For each of 10 crystals of the Cu3Au type, the Young's modulus, transverse speed of sound, elastic constant C44 and lattice parameter a given in the table were obtained from MACE-MPA-0 calculations carried out with MACE 0.3.16.

| crystal | Young's modulus (GPa) | transverse speed of sound (km/s) | C44 (GPa) | a (Å) |
|---|---|---|---|---|
| LuIn3 | 73.6 | 1.80 | 34.95 | 4.60 |
| TiPd3 | 247.9 | 3.09 | 112.11 | 3.93 |
| FeCo3 | 127.7 | 2.35 | 101.84 | 3.56 |
| Fe3Pt | 131.4 | 2.04 | 90.75 | 3.74 |
| SrSn3 | 48.2 | 1.72 | 23.82 | 4.88 |
| AgPb3 | 23.0 | 0.87 | 10.95 | 4.84 |
| CaIn3 | 45.2 | 1.73 | 20.32 | 4.73 |
| InIr3 | 261.1 | 2.33 | 130.58 | 3.98 |
| ScGa3 | 110.7 | 2.68 | 47.35 | 4.13 |
| Ru3W | 455.9 | 3.61 | 213.01 | 3.88 |

On the whole, a larger lattice parameter a is accompanied by a lower elastic constant C44. An exception is InIr3. Its lattice parameter a (3.98 Å) is larger than that of Fe3Pt (3.74 Å), yet its elastic constant C44, 130.58 GPa, is higher than the 90.75 GPa of Fe3Pt. TiPd3 and Ru3W have nearly the same lattice parameter a (3.93 Å and 3.88 Å), yet their elastic constant C44 values differ clearly, at 112.11 GPa against 213.01 GPa.